Crystals that contain zirconium: densities of states near the Fermi level

Using VASP 6.6.1 and PW91, the densities of states near the Fermi level were calculated for 11 crystals that contain zirconium, as listed in the table below. Each crystal structure had first been relaxed with PBEsol, and these calculations build on that. The column for the mean atomic mass is taken from the formula rather than from the calculations.

```
crystal    structure  DOS within 0.2 eV of the Fermi level (states/eV per atom)  mean atomic mass (u)
ZrHfC2        P4/mmm                                                      0.139                 73.43
ZrHfC2          R-3m                                                      0.146                 73.43
ZrSi3Ge3C       Pmm2                                                      0.156                 50.67
ZrHfN2        P4/mmm                                                      0.310                 74.43
ZrHf3N4         Cmmm                                                      0.319                 85.34
ZrHfSiGe        Pmmm                                                      0.415                 92.61
ZrCo2Si2      I4/mmm                                                      0.503                 53.05
ZrTiSiGe        Pmmm                                                      0.521                 59.95
Zr3CN            R-3                                                      0.733                 59.94
Zr3Hf       P6_3/mmc                                                      0.930                113.04
ZrNbF6         Fm-3m                                                      1.002                 37.26
```

Of all the crystals listed, ZrNbF6 comes out with the highest density of states near the Fermi level (1.002 states/eV per atom), while ZrHfC2 (P4/mmm) has the lowest (0.139 states/eV per atom). Knowing the density of states near the Fermi level of a crystal in this table tells you little about its mean atomic mass. On average, the density of states near the Fermi level comes to 0.293 states/eV per atom for the 4 crystals that contain carbon and to 0.571 states/eV per atom for the remaining ones. These results do not settle whether each crystal can be made in practice, and some of the crystals are purely hypothetical.